The table below collects the effective hole mass and formation energy for 7 crystals of space group Cm that contain germanium, computed with PBEsol in VASP.

```json
[
  {"crystal": "Si5Ge7", "hole mass (mₑ)": 0.13, "formation energy (eV/atom)": 0.024},
  {"crystal": "Si3Ge", "hole mass (mₑ)": 0.18, "formation energy (eV/atom)": 0.009},
  {"crystal": "Si13Ge", "hole mass (mₑ)": 0.21, "formation energy (eV/atom)": 0.003},
  {"crystal": "Sc2Ge2Te4Se", "hole mass (mₑ)": 0.15, "formation energy (eV/atom)": -0.723},
  {"crystal": "Si5Ge3", "hole mass (mₑ)": 0.17, "formation energy (eV/atom)": 0.009},
  {"crystal": "Zn3In2GeO8", "hole mass (mₑ)": 3.09, "formation energy (eV/atom)": -1.610},
  {"crystal": "SiGe", "hole mass (mₑ)": 0.14, "formation energy (eV/atom)": 0.010}
]
```

Of all the crystals here, Zn3In2GeO8 gives the largest effective hole mass, 3.09 mₑ, and Si5Ge7 the smallest effective hole mass, 0.13 mₑ. As a rough rule in this table, a higher formation energy goes along with a smaller effective hole mass, with some exceptions. Not every pair fits. With 0.009 eV/atom, Si3Ge has a higher formation energy than Sc2Ge2Te4Se (-0.723 eV/atom), and still its effective hole mass of 0.18 mₑ is larger than that of Sc2Ge2Te4Se, 0.15 mₑ.